**Calculated defect formation energy, maximum shift of a host atom and outward shift of the neighbours of point defects in crystals that contain scandium**

We calculated the defect formation energy, maximum shift of a host atom and outward shift of the neighbours of 10 point defects in crystals that contain scandium with PET-OMat-S in UPET 0.3.1. The results are collected in the table below.

```json
[
  {"crystal": "ScAlMgO4", "crystal structure": "R3m", "defect": "Mg vacancy, +0.5% biaxial strain in the (0001) plane, cell of 27 atoms", "defect formation energy (eV)": 8.455, "max. shift of a host atom (Å)": 0.173, "mean outward shift of neighbours (Å)": 0.15},
  {"crystal": "Sc4AlN5", "crystal structure": "R-3m", "defect": "Sc vacancy (site 2 of 2), cell of 39 atoms", "defect formation energy (eV)": 9.255, "max. shift of a host atom (Å)": 0.117, "mean outward shift of neighbours (Å)": 0.11},
  {"crystal": "Sc3In2N5", "crystal structure": "C2/m", "defect": "N vacancy (site 1 of 3), cell of 29 atoms", "defect formation energy (eV)": 2.483, "max. shift of a host atom (Å)": 0.226, "mean outward shift of neighbours (Å)": 0.02},
  {"crystal": "ScZrCu2", "crystal structure": "P4/mmm", "defect": "Sc-on-Cu antisite, cell of 32 atoms", "defect formation energy (eV)": 1.330, "max. shift of a host atom (Å)": 0.167, "mean outward shift of neighbours (Å)": 0.01},
  {"crystal": "ScIr2", "crystal structure": "cubic Laves", "defect": "Ir vacancy, cell of 23 atoms", "defect formation energy (eV)": 1.972, "max. shift of a host atom (Å)": 0.037, "mean outward shift of neighbours (Å)": -0.02},
  {"crystal": "Sc2AlInN4", "crystal structure": "Pmm2", "defect": "N vacancy (site 2 of 4), −1.6% biaxial strain in the (001) plane, cell of 31 atoms", "defect formation energy (eV)": 2.121, "max. shift of a host atom (Å)": 0.450, "mean outward shift of neighbours (Å)": -0.03},
  {"crystal": "ScZr", "crystal structure": "P3m1", "defect": "Zr vacancy (site 5 of 5), cell of 39 atoms", "defect formation energy (eV)": 2.014, "max. shift of a host atom (Å)": 0.151, "mean outward shift of neighbours (Å)": -0.05},
  {"crystal": "Y3Sc5N8", "crystal structure": "Pmm2", "defect": "Sc-on-Y antisite (site 1 of 2), cell of 32 atoms", "defect formation energy (eV)": -0.455, "max. shift of a host atom (Å)": 0.065, "mean outward shift of neighbours (Å)": -0.06},
  {"crystal": "Sc2AlIn2N5", "crystal structure": "C2/m", "defect": "Al-on-In antisite, cell of 30 atoms", "defect formation energy (eV)": -2.571, "max. shift of a host atom (Å)": 0.259, "mean outward shift of neighbours (Å)": -0.08},
  {"crystal": "Sc2Te2Se", "crystal structure": "–", "defect": "Se-on-Te antisite (6-fold site), sheet, cell of 35 atoms", "defect formation energy (eV)": -0.635, "max. shift of a host atom (Å)": 0.117, "mean outward shift of neighbours (Å)": -0.11}
]
```

The table shows a tendency for the defect formation energy to increase with the outward shift of the neighbours. Some crystals do not fit this tendency. The Sc-on-Cu antisite in ScZrCu2 and the N vacancy in Sc2AlInN4 do not follow this tendency. The Sc-on-Cu antisite in ScZrCu2 has the larger outward shift of the neighbours (0.01 Å against −0.03 Å), but its defect formation energy is lower (1.330 eV against 2.121 eV). The highest defect formation energy in the table belongs to the Sc vacancy in Sc4AlN5 (9.255 eV), and the lowest to the Al-on-In antisite in Sc2AlIn2N5 (−2.571 eV). Two conventions apply to the defect energies: the defects are neutral, and atoms are exchanged with the pure elements.